Computed maximum gap near the Fermi level and distance to the site's neighbours of bismuth-doped crystals

Below are 10 bismuth-doped crystals with their maximum gap near the Fermi level and distance to the site's neighbours. Each value was calculated in VASP with rev-vdW-DF2.

| crystal | crystal structure | defect | max. gap near the Fermi level (eV) | mean distance to neighbours (Å) |
|---|---|---|---|---|
| Sn2PbO3 | P4/nmm | Bi-doped, cell of 24 atoms | 0.24 | 2.284 |
| WMoTe3Se | P-3m1 | Bi-doped, cell of 36 atoms | 0.38 | 2.884 |
| W2Te2SeS | P3m1 | Bi-doped, cell of 24 atoms | 0.40 | 2.872 |
| MoTeSe | P-6m2 | Bi-doped, cell of 24 atoms | 0.45 | 2.836 |
| MoTe2 | P6_3/mmc | Bi-doped, cell of 24 atoms | 0.49 | 2.866 |
| WTeSe | Pnnm | Bi-doped, cell of 24 atoms | 0.53 | 2.882 |
| WTe2 | P6_3/mmc | Bi-doped, cell of 24 atoms | 0.61 | 2.882 |
| CdPbSeS | P3m1 | Bi-doped, cell of 36 atoms | 0.77 | 2.888 |
| ZnPbS2 | R-3m | Bi-doped, −4.5% biaxial strain in the (0001) plane, cell of 32 atoms | 0.84 | 2.594 |
| Ga2SeS | P-6m2 | Bi-doped, cell of 32 atoms | 0.85 | 2.699 |

The largest distance to the site's neighbours belongs to Bi-doped CdPbSeS (2.888 Å). The smallest distance to the site's neighbours belongs to Bi-doped Sn2PbO3 (2.284 Å). Knowing the maximum gap near the Fermi level of a crystal here does not help predict its distance to the site's neighbours. Of the crystals listed, 3 contain lead. On average their distance to the site's neighbours is 2.589 Å. The other crystals average 2.846 Å.